### Outward shift of the neighbours and maximum shift of a host atom in a set of point defects in crystals that contain lithium

The table below lists the outward shift of the neighbours and maximum shift of a host atom of 10 point defects in crystals that contain lithium, all of which were calculated with SevenNet-0 in SevenNet.

| crystal | crystal structure | defect | mean outward shift of neighbours (Å) | max. shift of a host atom (Å) |
|---|---|---|---|---|
| Li2VZnO4 | P-6m2 | Li vacancy, cell of 31 atoms | 0.094 | 0.2 |
| Li2TaNbO6 | R3 | Ta vacancy, cell of 39 atoms | 0.263 | 0.6 |
| Li2NiW2O8 | P-1 | O vacancy (next to 2 Li, 1 Ni and 1 W), cell of 25 atoms | 0.193 | 0.3 |
| LiZn2Ru | Heusler | Zn vacancy, cell of 31 atoms | -0.107 | 0.3 |
| Li4Nb3Mn3Te2O16 | Cm | Li vacancy (site 1 of 4), cell of 27 atoms | 0.132 | 0.2 |
| Li3PO4 | Pmn2_1 | Li vacancy (site 1 of 2), cell of 31 atoms | 0.167 | 0.2 |
| LiCdAg2 | Heusler | Li-on-Cd antisite, cell of 32 atoms | -0.144 | 0.1 |
| LiInO | Cmmm | Li vacancy, −0.8% biaxial strain in the (110) plane, cell of 23 atoms | 0.166 | 0.2 |
| Na4LiF5 | R-3m | Li-on-Na antisite (site 2 of 2), cell of 30 atoms | -0.144 | 0.2 |
| Li2TaSbO6 | R3 | Sb vacancy, cell of 39 atoms | 0.209 | 0.6 |

The outward shift of the neighbours and the maximum shift of a host atom appear to be linked, since a larger outward shift of the neighbours generally comes with a larger maximum shift of a host atom in this set. When the Li vacancy in Li3PO4 and the Zn vacancy in LiZn2Ru are compared, the tendency is reversed: the Li vacancy in Li3PO4 has the larger outward shift of the neighbours, 0.167 Å against -0.107 Å, yet its maximum shift of a host atom is smaller, 0.2 Å against 0.3 Å. Among the 7 crystals that contain oxygen, the outward shift of the neighbours averages 0.175 Å, whereas the other crystals average -0.132 Å.